## Crystals of space group R-3m that contain lead and their formation energy and volume per atom

We ran PET-MAD-S 1.6 calculations in UPET on 9 crystals of space group R-3m that contain lead, and what you see in the table are the resulting formation energy and volume per atom.

```
crystal      formation energy (eV/atom)  volume per atom (Å³)
SnPb6S7                         -0.6664                 26.51
ZnPbS2                          -0.6543                 20.96
SnPb6Se7                        -0.6470                 29.32
Sn2Pb3Se3S2                     -0.5770                 27.62
SnPb6Te7                        -0.4918                 34.80
HgPbSe2                         -0.3891                 26.55
ThPb                            -0.3051                 30.56
Pd3GePb2                        -0.2581                 19.12
NaPb                            -0.1755                 28.88
```

Knowing the volume per atom of a crystal in this table doesn't really tell you much about its formation energy. The 3 crystals that contain sulfur have a mean formation energy of -0.6326 eV/atom, and the rest have one of -0.3778 eV/atom.